The table lists density of states near the Fermi level and defect formation energy for 11 phosphorus vacancies, all calculated at the PBEsol level with the unnamed code.

```
crystal   crystal structure                                                                              defect  DOS within 0.4 eV of the Fermi level (states/eV per atom)  defect formation energy (eV)
AlP               NiAs type                                                         P vacancy, cell of 47 atoms                                                       0.15                          1.90
In4As2PN                R3m                                                         P vacancy, cell of 31 atoms                                                       0.16                          1.81
AlB2AsP2                 Cm  P vacancy (3-fold site), +3% biaxial strain in the (10-10) plane, cell of 23 atoms                                                       0.22                          2.60
In2SbP                  R3m                                                         P vacancy, cell of 27 atoms                                                       0.28                          1.76
InSnPBr                 R3m                                                         P vacancy, cell of 27 atoms                                                       0.31                          0.43
TaNbAsP                Imm2                                                         P vacancy, cell of 35 atoms                                                       0.32                          4.74
CaCuP              P6_3/mmc                                                         P vacancy, cell of 23 atoms                                                       0.33                          3.87
CaZnNiP2              I-4m2                                                         P vacancy, cell of 24 atoms                                                       0.39                          0.24
LiNi2P2              I4/mmm                                                         P vacancy, cell of 24 atoms                                                       0.53                          2.69
GaNi7P2              I4/mmm                                                         P vacancy, cell of 49 atoms                                                       0.58                          3.41
Sc7P3                P6_3mc                                                         P vacancy, cell of 39 atoms                                                       1.07                          0.72
```

The density of states near the Fermi level ranges from 0.15 states/eV per atom for the P vacancy in AlP to 1.07 states/eV per atom for the P vacancy in Sc7P3. No clear relation between density of states near the Fermi level and defect formation energy shows up in this table.

Energies below refer to neutral defects and to atoms exchanged with the pure elements.